## Crystals of space group P-3m1 compared by elastic constant C12, density and maximum zone-centre phonon frequency without LO shift

For 9 crystals of space group P-3m1, the elastic constant C12, density and maximum zone-centre phonon frequency without LO shift shown below come from calculations with SevenNet-l3i5, run in SevenNet.

| crystal | C12 (GPa) | density (g/cm³) | max. phonon at Γ, no LO shift (cm⁻¹) |
|---|---|---|---|
| Rb2ZnCoCl6 | 10.81 | 3.2 | 259 |
| ScGa2InS6 | 65.00 | 3.8 | 346 |
| Ga3InCu4O8 | 87.09 | 6.1 | 700 |
| Al3CuRh | 101.70 | 5.3 | 367 |
| MnPd9Pt2 | 137.45 | 12.7 | 205 |
| Co2IrSi6 | 140.63 | 6.5 | 398 |
| Hf3Mo3Si2C4 | 158.80 | 9.7 | 619 |
| Co3Ni2Ru | 186.51 | 9.6 | 333 |
| TaMoN2 | 231.46 | 11.6 | 368 |

Looking at elastic constant C12 alone, TaMoN2 leads with 231.46 GPa, and Rb2ZnCoCl6 trails with 10.81 GPa. Where the density is higher, the elastic constant C12 is mostly higher too. Not every pair fits. With a density of 12.7 g/cm³, MnPd9Pt2 is ahead of Co3Ni2Ru at 9.6 g/cm³, but its elastic constant C12 of 137.45 GPa is lower than the 186.51 GPa of Co3Ni2Ru.